### Calculated mean nearest-neighbour distance and maximum zone-centre phonon frequency without LO shift for crystals of space group Pmm2

Below are mean nearest-neighbour distance and maximum zone-centre phonon frequency without LO shift of 13 crystals of space group Pmm2. All values were calculated in VASP with PBEsol.

| crystal | mean nearest-neighbour distance (Å) | max. phonon at Γ, no LO shift (cm⁻¹) |
|---|---|---|
| ZrAg5Sn2 | 2.91 | 190.74 |
| GeSnTeSe | 2.82 | 158.93 |
| Re3Mo | 2.75 | 236.72 |
| MgHgTeSe | 2.66 | 272.03 |
| CuAuIBr | 2.55 | 153.54 |
| MgCdSeS | 2.50 | 333.54 |
| GaIn3SbP3 | 2.50 | 330.28 |
| TlCuSeS | 2.39 | 254.71 |
| CoNiSiGe | 2.34 | 359.31 |
| BaZr2SnO6 | 2.16 | 697.18 |
| Cs2TaNbO6 | 2.11 | 865.94 |
| Na2ZnGeO4 | 2.03 | 612.39 |
| ZrTiSn2O6 | 2.00 | 752.64 |

Where the maximum zone-centre phonon frequency without LO shift is higher, the mean nearest-neighbour distance is mostly smaller. The trend does not hold for ZrAg5Sn2 and CuAuIBr. ZrAg5Sn2 has the higher maximum zone-centre phonon frequency without LO shift, 190.74 cm⁻¹ against 153.54 cm⁻¹, but its mean nearest-neighbour distance is larger, 2.91 Å against 2.55 Å. ZrAg5Sn2 has the largest mean nearest-neighbour distance (2.91 Å), ZrTiSn2O6 the smallest mean nearest-neighbour distance (2.00 Å). Calculations of this kind cannot tell whether each crystal can be made, and some of them exist only on paper.